## Table of density, elastic constant C44, band gap and Poisson's ratio for crystals that contain selenium

All 8 crystals that contain selenium in the table were calculated in VASP with r2SCAN, and the density, elastic constant C44, band gap and Poisson's ratio given are the resulting values.

```
crystal,structure,density (g/cm³),C44 (GPa),band gap (eV),Poisson's ratio
AlCuSe2,R-3m,4.702,4.26,1.352,0.37
Cd4TeSe3,P3m1,5.551,12.26,0.551,0.36
Mg2TeSe,R3m,3.556,13.27,2.366,0.34
Cd2HgSeS2,P3m1,5.870,13.42,0.394,0.37
Sn3TeSeS,P3m1,5.803,22.21,0.282,0.27
LuTlSe2,R-3m,7.942,27.54,1.306,0.25
ZrSiSe,P4/nmm,5.896,76.24,0.000,0.20
Al4SeCN2,I-42m,3.591,132.22,0.857,0.24
```

On the whole, crystals with a higher elastic constant C44 have a lower Poisson's ratio, though the trend is not strict. Comparing Cd2HgSeS2 and Cd4TeSe3 shows an exception. The elastic constant C44 is higher for Cd2HgSeS2 (13.42 GPa) than for Cd4TeSe3 (12.26 GPa). The Poisson's ratio, however, is higher for Cd2HgSeS2 (0.37) than for Cd4TeSe3 (0.36). The elastic constant C44 is highest for Al4SeCN2 and lowest for AlCuSe2, at 132.22 GPa and 4.26 GPa respectively.